Table of bulk modulus, transverse speed of sound and density for crystals that contain lutetium

We list 10 crystals that contain lutetium in the table below. Each row shows the bulk modulus, transverse speed of sound and density of one crystal. These values were computed with MACE-MPA-0 in MACE.

| crystal | bulk modulus (GPa) | transverse speed of sound (km/s) | density (g/cm³) |
|---|---|---|---|
| Eu3LuCd2Hg2 (P-4m2) | 38.04 | 1.5 | 9.1 |
| EuLu3Cd2Hg2 (P-4m2) | 54.78 | 1.6 | 10.5 |
| LuGaGe (P-6m2) | 75.06 | 1.9 | 8.9 |
| LuYBiP (R3m) | 66.81 | 2.0 | 8.1 |
| Lu2O3 (P-3m1) | 165.24 | 2.3 | 10.4 |
| Lu2TiNbO7 (Cm) | 98.01 | 2.4 | 6.0 |
| La2LuInO6 (R3) | 120.64 | 2.5 | 7.1 |
| Lu3ScS4 (Pm-3m) | 104.29 | 2.6 | 7.5 |
| LaLuTa2O8 (C2) | 143.51 | 2.7 | 8.6 |
| LuAlGa2O6 (Cm) | 140.68 | 3.2 | 6.2 |

- Crystals with a higher density mostly have a lower transverse speed of sound.
- LaLuTa2O8 and Lu2TiNbO7 form an exception. LaLuTa2O8 has the higher density of the two, with 8.6 g/cm³ against 6.0 g/cm³. Its transverse speed of sound, however, is higher, with 2.7 km/s against 2.4 km/s.
- Among these crystals, the density is highest for EuLu3Cd2Hg2 (10.5 g/cm³). It is lowest for Lu2TiNbO7 (6.0 g/cm³).
- EuLu3Cd2Hg2 has a density of 10.5 g/cm³, close to the 10.4 g/cm³ of Lu2O3. Its transverse speed of sound of 1.6 km/s is clearly apart from the 2.3 km/s of Lu2O3.